Using UPET with PET-MAD-S 1.6, the volume per atom and density were calculated for 12 crystals that contain hafnium, and the results are collected below. The mean atomic mass requires no calculation beyond the formula and is given for reference.

\begin{tabular}{lrrrr}
\hline
crystal & structure & volume per atom (Å³) & density (g/cm³) & mean atomic mass (u) \\
\hline
ZrHfGe2O8 & P2 & 12.2 & 6.18 & 45 \\
HfTi7S8 & P-6m2 & 15.2 & 5.25 & 48 \\
HfTi2WO8 & Cm & 12.8 & 6.35 & 49 \\
HfTi3Si4 & Pm & 15.4 & 5.86 & 54 \\
BaSrHfTiO6 & F-43m & 13.3 & 6.85 & 55 \\
ZrHfO4 & Pmma & 14.2 & 6.50 & 56 \\
Hf3Si3P8 & Imm2 & 20.1 & 5.13 & 62 \\
Hf3Ti2Nb2C7 & Imm2 & 11.4 & 9.35 & 64 \\
ZrHf2SnS8 & I-42m & 20.9 & 5.46 & 69 \\
HfNbN2 & Pmm2 & 11.3 & 10.97 & 75 \\
Hf4Co4Si7 & I4/mmm & 13.6 & 9.31 & 76 \\
HfPbO3 & P4mm & 14.3 & 10.08 & 87 \\
\hline
\end{tabular}

The table shows volume per atom and density moving in opposite directions: where the volume per atom is larger, the density is mostly lower. The tendency does not hold for HfPbO3 and ZrHfGe2O8. Although HfPbO3 has a larger volume per atom (14.3 Å³, against 12.2 Å³ for ZrHfGe2O8), its density of 10.08 g/cm³ is higher than the 6.18 g/cm³ of ZrHfGe2O8. That HfPbO3 is denser than ZrHfGe2O8 while having the larger volume per atom is explained by atomic mass alone. Its atoms average 87 u, whereas those of ZrHfGe2O8 average 45 u. The largest volume per atom in the table belongs to ZrHf2SnS8 (20.9 Å³). The smallest belongs to HfNbN2 (11.3 Å³). ZrHfO4 and HfPbO3 have nearly the same volume per atom (14.2 Å³ and 14.3 Å³) but clearly different values of density (6.50 g/cm³ and 10.08 g/cm³).